This table covers 9 crystals with the Heusler structure that contain copper. Its columns give the Fermi velocity and density of states near the Fermi level, computed with LDA using SIESTA. The geometries were fixed in advance. They had been relaxed with PBEsol. Keep in mind that the mean atomic mass is not computed. It is fixed by the formula.

<table>
<tr><th>crystal</th><th>mean Fermi velocity (×10⁵ m/s)</th><th>DOS within 0.2 eV of the Fermi level (states/eV per atom)</th><th>mean atomic mass (u)</th></tr>
<tr><td>Ni2CuMo</td><td>2.010</td><td>1.057</td><td>69.2</td></tr>
<tr><td>Ni2CuW</td><td>2.438</td><td>0.872</td><td>91.2</td></tr>
<tr><td>CuAuPt2</td><td>3.196</td><td>0.912</td><td>162.7</td></tr>
<tr><td>TiNi2Cu</td><td>3.355</td><td>0.913</td><td>57.2</td></tr>
<tr><td>GaNi2Cu</td><td>4.921</td><td>0.581</td><td>62.7</td></tr>
<tr><td>Al2CoCu</td><td>5.657</td><td>0.507</td><td>44.1</td></tr>
<tr><td>CuPt2Pb</td><td>6.738</td><td>0.554</td><td>165.2</td></tr>
<tr><td>ZrAlCu2</td><td>7.246</td><td>0.309</td><td>61.3</td></tr>
<tr><td>CuHgPt2</td><td>8.113</td><td>0.239</td><td>163.6</td></tr>
</table>

CuHgPt2 has the highest Fermi velocity here, 8.113 ×10⁵ m/s. Ni2CuMo has the lowest, 2.010 ×10⁵ m/s. Now compare the Fermi velocity with the density of states near the Fermi level. Crystals whose Fermi velocity is higher mostly have a lower density of states near the Fermi level. This is a tendency, not a strict rule. TiNi2Cu and Ni2CuW break the pattern. The Fermi velocity of TiNi2Cu is higher: 3.355 ×10⁵ m/s against 2.438 ×10⁵ m/s. But its density of states near the Fermi level is higher: 0.913 states/eV per atom against 0.872 states/eV per atom. Now split the table. 4 crystals contain nickel. Their mean Fermi velocity is 3.181 ×10⁵ m/s. The others average 6.190 ×10⁵ m/s.